### Calculated effective electron mass, volume per atom, formation energy and density of crystals that contain caesium

Calculations with r2SCAN in VASP 6.6.1 give the effective electron mass, volume per atom, formation energy and density for the 14 crystals that contain caesium in the table below.

| crystal | electron mass (mₑ) | volume per atom (Å³) | formation energy (eV/atom) | density (g/cm³) |
|---|---|---|---|---|
| CsKSnH6O6 (R3) | 0.4 | 11.649 | -1.438 | 3.7 |
| CsRbK2Nb4O12 (I4/mmm) | 0.4 | 13.186 | -2.716 | 5.4 |
| CsPbF3 (R3c) | 0.9 | 22.035 | -2.730 | 6.0 |
| CsCN (Amm2) | 0.7 | 25.572 | -0.431 | 3.4 |
| CsCd4P3 (P4/mmm) | 0.3 | 26.396 | -0.282 | 5.3 |
| CsAu2Cl3 (Cmcm) | 0.7 | 30.438 | -0.832 | 5.8 |
| Cs2AgAuBr6 (I4/mmm) | 0.3 | 34.387 | -1.200 | 5.1 |
| Cs2SnBr3Cl3 (R3m) | 0.5 | 34.494 | -1.674 | 3.9 |
| Cs2SnBr3Cl3 (R-3m) | 0.5 | 34.530 | -1.674 | 3.9 |
| Cs2K3NaTeO2 (P-4m2) | 0.4 | 35.725 | -1.143 | 2.9 |
| Cs2BrCl (Heusler) | 0.3 | 38.060 | -2.169 | 4.2 |
| CsRbPb2Br6 (P4/mmm) | 0.2 | 41.660 | -1.561 | 4.4 |
| CsSnI2Br (Imma) | 0.1 | 45.278 | -1.281 | 4.3 |
| Cs3Sn2PbI9 (P-3m1) | 0.1 | 49.069 | -1.236 | 4.5 |

If we sort the crystals by volume per atom, their density follows no clear pattern. To obtain the density, divide the mean atomic mass by the volume per atom. If the mass is in u and the volume in Å³, the factor 1.6605 converts the result to g/cm³. The density is highest for CsPbF3, at 6.0 g/cm³, and lowest for Cs2K3NaTeO2, at 2.9 g/cm³.